## Values of electron affinity, ionisation energy and minimum direct gap across films with (10-11) faces

Using VASP at the r2SCAN level, we calculated the electron affinity, ionisation energy and minimum direct gap of 11 films with (10-11) faces. The table summarizes the results.

```
crystal             crystal structure              film  electron affinity (eV)  ionisation energy (eV)  minimum direct gap (eV)
GeSb2Te2Se2(10-11)               R-3m            10.6 Å                   4.394                     4.6                      0.2
B(10-11)                         R-3m             4.0 Å                   5.091                     5.3                      0.2
CaZn2Sb2(10-11)                 P-3m1            13.6 Å                   3.416                     4.0                      0.7
CaZn2P2(10-11)                  P-3m1             6.1 Å                   3.822                     5.0                      1.2
CaMg2Sb2(10-11)                 P-3m1            17.7 Å                   3.989                     5.2                      1.3
Ca2SF2(10-11)                   P-3m1             9.0 Å                   0.906                     2.4                      1.5
TiO2(10-11)                    P6_222             3.9 Å                   4.721                     7.8                      3.1
KSbO3(10-11)                      R-3            13.6 Å                   1.871                     5.0                      3.2
La2SO2(10-11)                   P-3m1            12.4 Å                   1.739                     5.0                      3.3
C(10-11)                          R-3  10.2 Å, H-capped                   0.613                     4.1                      4.6
BeF2(10-11)                    P6_222             6.6 Å                   2.140                     9.8                      7.7
```

The mean minimum direct gap is 1.2 eV among the 4 crystals that contain calcium and 3.2 eV among the others. In most cases, the minimum direct gap is smaller where the electron affinity is larger. The trend does not hold for TiO2(10-11) and CaZn2Sb2(10-11). Although the electron affinity of TiO2(10-11) is larger (4.721 eV versus 3.416 eV), its minimum direct gap, 3.1 eV, is larger than that of CaZn2Sb2(10-11), 0.7 eV.